The table below lists the electron affinity and mean nearest-neighbour distance of 12 films with (100) faces. I calculated all values with PBEsol in Quantum ESPRESSO.

```
crystal,crystal structure,film,electron affinity (eV),mean nearest-neighbour distance (Å)
Ta3P3Se2O13(100),–,"10 Å, Se at the surface",4.74,1.700
MgSiO3(100),C2/m,20.7 Å,3.24,1.775
LaYV2O8(100),I-4m2,3.6 Å,3.55,1.808
MnSeO3(100),Pnma,9.0 Å,4.46,1.809
RbAuO2(100),Cmcm,9.4 Å,2.50,2.183
CsCuO(100),Cmcm,8.9 Å,1.66,2.209
BaBiBrO2(100),I4mm,6.1 Å,3.18,2.423
Rb2S3(100),Cmc2_1,3.7 Å,2.84,2.489
GaInAs2(100),Pmn2_1,6.2 Å,4.58,2.494
CdAg2SiTe4(100),I-42m,15.7 Å,4.63,2.612
GaTlSe2(100),I4/mcm,11.9 Å,4.98,2.625
GaInSb2(100),Pmn2_1,6.7 Å,4.38,2.685
```

The electron affinity tells me little about the mean nearest-neighbour distance here. The two do not seem to be related in any clear way. For MnSeO3(100) and GaInSb2(100), the electron affinities of 4.46 eV and 4.38 eV are practically the same, while the mean nearest-neighbour distances of 1.809 Å and 2.685 Å differ clearly.